Calculated volume per atom and density of crystals that contain aluminium

Calculations with PBE in VASP gave the volume per atom and density listed here for 18 crystals that contain aluminium. No calculation is needed for the mean atomic mass, which follows from the formula.

```
crystal              volume per atom (Å³)  density (g/cm³)  mean atomic mass (u)
AlPtIrAs (Pmn2_1)                    16.2           12.573                   122
Al4NiPtRu2 (R-3m)                    13.4            8.754                    70
Al10CuPt4 (I4/mmm)                   17.3            7.146                    74
Al5AgWMo (P4/mmm)                    15.6            6.964                    65
Sc2Ta2AlGa3Si4 (C2)                  16.6            6.676                    67
Al2NiRu (P2_1)                       13.4            6.640                    53
Al2AgSn2Sb (P-6m2)                   23.1            6.244                    87
Y2AlGa3In2N8 (Pm)                    14.3            5.491                    47
AlCu2B2 (Cmmm)                       10.7            5.429                    35
Al3CuRh (P-3m1)                      15.4            5.330                    49
Al2In3BiAs4 (R3m)                    28.9            5.210                    91
Al6Re (Cmcm)                         16.4            5.041                    50
AlInSe3 (C2/m)                       25.2            5.000                    76
Al3Ga3BiSb3As2 (Cm)                  28.2            4.979                    85
AlGa4Sb3As2 (R3m)                    27.6            4.940                    82
TiAl3Ni2 (P-3m1)                     14.0            4.863                    41
Al8Bi2Sb3As3 (Fmm2)                  28.2            4.499                    76
Al5As4P (I-4m2)                      23.0            3.364                    47
```

At 28.9 Å³, the volume per atom of Al2In3BiAs4 is the largest in the table. The smallest is that of AlCu2B2, at 10.7 Å³. Crystals with a higher mean atomic mass mostly have a larger volume per atom as well. Al4NiPtRu2 departs from this pattern relative to Al5As4P. Its mean atomic mass is higher, 70 u against 47 u, while its volume per atom is smaller, 13.4 Å³ against 23.0 Å³. The mean volume per atom is 28.4 Å³ for the 3 crystals that contain bismuth and 17.5 Å³ for the others.